**Films that contain oxygen: calculated band gap, ionisation energy and electron affinity**

Below are 14 films that contain oxygen. Their band gap, ionisation energy and electron affinity come from PW91 calculations carried out in SIESTA 5.4.2. All structures were taken after a relaxation with PBEsol.

```
crystal         crystal structure    film  band gap (eV)  ionisation energy (eV)  electron affinity (eV)
VSnO4(100)                   Cmmm   6.5 Å            0.5                    6.64                   6.145
Li2NbSbO6(010)               Amm2  13.3 Å            1.5                    7.58                   6.047
HfSnO4(100)                  Cmmm   6.8 Å            1.8                    7.66                   5.889
SiGeO4(010)                P2_1/c   8.7 Å            2.8                    8.37                   5.555
V2Zn2O7(110)                 C2/m  10.1 Å            2.3                    7.29                   4.947
SiO2(0001)                 P3_221   5.5 Å            3.6                    8.35                   4.769
TiO2(001)                    C2/m   6.3 Å            2.6                    6.75                   4.185
YNbO4(001)                   P2/c   7.9 Å            3.5                    7.07                   3.553
TiSiN2O(010)                   Cc  11.6 Å            1.8                    5.04                   3.229
SrZrO3(100)                  Pnma   8.7 Å            3.6                    5.58                   2.028
Ba2LaTaO6(010)               C2/m  12.1 Å            2.8                    4.70                   1.937
NaClO4(001)                  Cmcm   3.6 Å            5.7                    7.15                   1.464
K4IrO4(100)                  I4/m   7.8 Å            0.3                    1.26                   0.932
LaYO3(11-20)                 P3m1   7.6 Å            3.3                    4.02                   0.675
```

The ionisation energy ranges from 1.26 eV for K4IrO4(100) to 8.37 eV for SiGeO4(010). Comparing any two crystals, the one with the larger electron affinity usually has the higher ionisation energy too.

VSnO4(100) and SiO2(0001) go against this tendency: VSnO4(100) has the larger electron affinity (6.145 eV against 4.769 eV), yet its ionisation energy, 6.64 eV, is lower than that of SiO2(0001), 8.35 eV. TiSiN2O(010) and NaClO4(001) form a further exception: TiSiN2O(010) has the larger electron affinity (3.229 eV against 1.464 eV), yet its ionisation energy of 5.04 eV is lower than the 7.15 eV of NaClO4(001).